# Computed maximum atomic spin moments of selected crystals that contain cobalt

For 15 crystals that contain cobalt, the table reports the maximum atomic spin moments, computed at the WC level in GPAW. The geometries used here were obtained from an earlier relaxation with PBE. The mean atomic mass is not a calculated result. It follows directly from the chemical formula.

| crystal | max. spin moment of an atom (μB) | mean atomic mass (u) |
|---|---|---|
| LiCo6N4 (P-6m2) | 0.686 | 37.87 |
| Co2Rh (C2/m) | 1.853 | 73.59 |
| InFe2Co4Ge (P4/nmm) | 2.840 | 66.86 |
| LiCo6Bi4 (P-6m2) | 1.155 | 108.77 |
| CoCu (P3m1) | 1.649 | 61.24 |
| Al4Co2NiPt (Amm2) | 0.645 | 59.95 |
| Co2Ir (C2/m) | 1.663 | 103.36 |
| Co6WMo (P-6m2) | 0.263 | 79.17 |
| Fe14CoPd (Pm-3m) | 2.517 | 59.20 |
| TiFeCoNi (P4mm) | 2.064 | 55.33 |
| CoPt (CsCl type) | 1.931 | 127.01 |
| FeCo (WC type) | 2.310 | 57.39 |
| Cd3CoAgAu3 (P4mm) | 1.439 | 136.87 |
| FeCo2MoP2 (P-62m) | 1.808 | 55.27 |
| InCoNi (P6_3/mmc) | 0.778 | 77.48 |

Of the crystals listed, InFe2Co4Ge has the largest maximum atomic spin moment (2.840 μB) and Co6WMo the smallest (0.263 μB). The mean atomic mass does not follow the maximum atomic spin moment in any evident way within this set.